## Density and Poisson's ratio for crystals that contain tungsten

This table gives the density and Poisson's ratio of 14 crystals that contain tungsten. The values come from EAM calculations run in LAMMPS.

```
crystal             density (g/cm³)  Poisson's ratio
TaW2Mo2 (Cm)                   15.2            0.300
AgW4 (I4/m)                    17.0            0.295
W5Mo3 (R32)                    15.1            0.302
Ag3W5 (C2/m)                   15.2            0.340
TaWMo2 (Heusler)               14.2            0.307
TaW4Mo3 (Pm)                   14.9            0.307
Ta3WMo3 (R3m)                  14.5            0.314
TaWMo2 (P2/m)                  14.2            0.308
Ta8W (I4/mmm)                  17.0            0.337
Ta2WMo (Immm)                  15.9            0.317
TaWMo3 (Cm)                    13.5            0.306
TaW14Mo (I-42m)                17.7            0.288
AgW2 (Fmmm)                    15.6            0.321
Ta4Co2WMo (P4/nmm)             14.6            0.361
```

Among these crystals, the density is highest for TaW14Mo (17.7 g/cm³). It is lowest for TaWMo3 (13.5 g/cm³). The density varies without a clear pattern when the crystals are compared by Poisson's ratio. For the 10 crystals that contain molybdenum, the density averages 15.0 g/cm³. For all others it averages 16.2 g/cm³.